**Distance to the site's neighbours, density of states near the Fermi level and change in volume per atom for a set of point defects in crystals that contain arsenic**

The distance to the site's neighbours, density of states near the Fermi level and change in volume per atom of 12 point defects in crystals that contain arsenic are given in the table below. None of these values is measured: each was calculated with PBE in GPAW.

```
crystal     crystal structure                                           defect  mean distance to neighbours (Å)  DOS within 0.4 eV of the Fermi level (states/eV per atom)  change in volume (%)
CaFe2As2               I4/mmm                                           25% Ru                           2.4016                                                      0.627                 2.865
CsCu4As3               P4/mmm                       Sn-doped, cell of 32 atoms                           2.7324                                                      0.458                 2.083
GaBAs2                   P3m1                                         6.25% Te                           2.4058                                                      0.120                 2.063
GaInSbAs                 P3m1                       Pb-doped, cell of 32 atoms                           2.8660                                                      0.124                 1.278
Ga2InBiAs2               P3m1                       Te-doped, cell of 24 atoms                           2.8637                                                      0.195                 0.240
PdAs2                    Pa-3                                          12.5% S                           2.4991                                                      0.326                -0.559
BeGeAs2                   R3m                       Si-doped, cell of 28 atoms                           2.4057                                                      0.072                -0.714
BaTi2As2O              P4/mmm                       Na-doped, cell of 24 atoms                           3.8279                                                      0.590                -1.375
Ga3Sb2As                 P3m1                                         12.5% Ge                           2.4855                                                      0.139                -1.904
LuYBiAs                   R3m                                            25% S                           2.9876                                                      0.225                -4.146
TaAs                  WC type  25% C, +1.5% biaxial strain in the (0001) plane                           2.4794                                                      0.454                -4.705
Ti2GaAs3                P-6m2                       Be-doped, cell of 24 atoms                           2.5666                                                      0.565                -6.906
```

In this table there is no clear relationship between the distance to the site's neighbours and the density of states near the Fermi level. CaFe2As2 with 25% Ru comes out with the highest density of states near the Fermi level in the table, 0.627 states/eV per atom, whilst Si-doped BeGeAs2 has the lowest density of states near the Fermi level, 0.072 states/eV per atom. Although the distance to the site's neighbours of Ga3Sb2As with 12.5% Ge (2.4855 Å) is very close to that of TaAs with 25% C (2.4794 Å), the density of states near the Fermi level is quite different: 0.139 states/eV per atom against 0.454 states/eV per atom.